**Density of states near the Fermi level, maximum atomic spin moment, degree of spin polarisation near the Fermi level and volume per atom in crystals that contain chromium, computed values**

Using VASP 6.6.1 with r2SCAN, density of states near the Fermi level, maximum atomic spin moment, degree of spin polarisation near the Fermi level and volume per atom were calculated for 12 crystals that contain chromium. The table gives the results.

```
crystal            DOS within 0.2 eV of the Fermi level (states/eV per atom)  max. spin moment of an atom (μB)  degree of spin polarisation (%)  volume per atom (Å³)
Nb2CrCN2 (Imm2)                                                        0.423                              2.71                               23                  10.4
CrSi2 (fluorite)                                                       0.381                              3.14                                3                  15.4
CrTe (rock salt)                                                       0.369                              3.95                              100                  23.6
Sr2CrGeO6 (Fm-3m)                                                      0.365                              2.12                              100                  11.2
Sr2TiCrO6 (Fm-3m)                                                      0.365                              2.05                              100                  11.6
Cr2TlBiO6 (Pmm2)                                                       0.338                              2.17                              100                  12.9
Zr4CrN5 (I4/m)                                                         0.324                              3.05                               18                  11.6
Ca2Cr2O5 (P4/mmm)                                                      0.300                              2.76                              100                  11.9
NbCrSi3C5 (P3m1)                                                       0.263                              2.18                               17                  11.3
HfCrN2 (P-3m1)                                                         0.260                              2.54                               30                  10.6
BaCr3O4 (Cmmm)                                                         0.248                              3.57                               80                  15.9
TaCr2CN2 (Amm2)                                                        0.227                              0.64                               47                   9.1
```

The volume per atom mostly follows the maximum atomic spin moment: the larger the one, the larger the other, with some exceptions. Compare Nb2CrCN2 with Sr2TiCrO6. The maximum atomic spin moment of Nb2CrCN2 is 2.71 μB, that of Sr2TiCrO6 2.05 μB, and yet the volume per atom of Nb2CrCN2 (10.4 Å³) is smaller than that of Sr2TiCrO6 (11.6 Å³).